### Elastic constant C33, mean nearest-neighbour distance, elastic constant C11 and formation energy of crystals of 5 elements from calculation

For this numerical experiment the elastic constant C33, mean nearest-neighbour distance, elastic constant C11 and formation energy of 10 crystals of 5 elements were calculated with PBE, using VASP 6.6.1, and the results are collected in the following table.

| crystal | C33 (GPa) | mean nearest-neighbour distance (Å) | C11 (GPa) | formation energy (eV/atom) |
|---|---|---|---|---|
| Al2Ga3InP3N3 (P31m) | 218 | 2.0986 | 177.93 | -0.4014 |
| CsRbPtBr3Cl3 (R3m) | 17 | 2.7199 | 16.42 | -1.2081 |
| SrLi2MgP2O8 (P-3) | 144 | 1.7358 | 167.26 | -2.6517 |
| NaTiAgWO6 (R3) | 184 | 1.9754 | 195.69 | -2.0787 |
| Li2MgPbP2O8 (P-3) | 144 | 1.7420 | 164.32 | -2.3368 |
| CaLi2MgP2O8 (P-3) | 152 | 1.7165 | 159.37 | -2.6223 |
| MgZnSiGeO6 (R3) | 266 | 1.8647 | 359.28 | -2.1311 |
| CsTlPtBr3Cl3 (R3m) | 19 | 2.6684 | 13.27 | -0.9862 |
| BaNa2MgN2O8 (P-3) | 76 | 1.6731 | 149.48 | -1.2367 |
| ZnCdGeSnO6 (R3) | 27 | 1.9849 | 210.36 | -1.4627 |

At the upper end of the elastic constant C11 values stands MgZnSiGeO6 with 359.28 GPa, and at the lower end stands CsTlPtBr3Cl3 with 13.27 GPa. Crystals with a higher elastic constant C11 tend to have a higher elastic constant C33 as well, although the trend is not strict.

Not all crystals follow the trend, as ZnCdGeSnO6 and CaLi2MgP2O8 show. The elastic constant C11 is higher for ZnCdGeSnO6 (210.36 GPa versus 159.37 GPa), but the elastic constant C33 of ZnCdGeSnO6, 27 GPa, is lower than that of CaLi2MgP2O8, 152 GPa. The 7 crystals that contain oxygen have a mean elastic constant C11 of 200.82 GPa, while the remaining crystals average 69.21 GPa.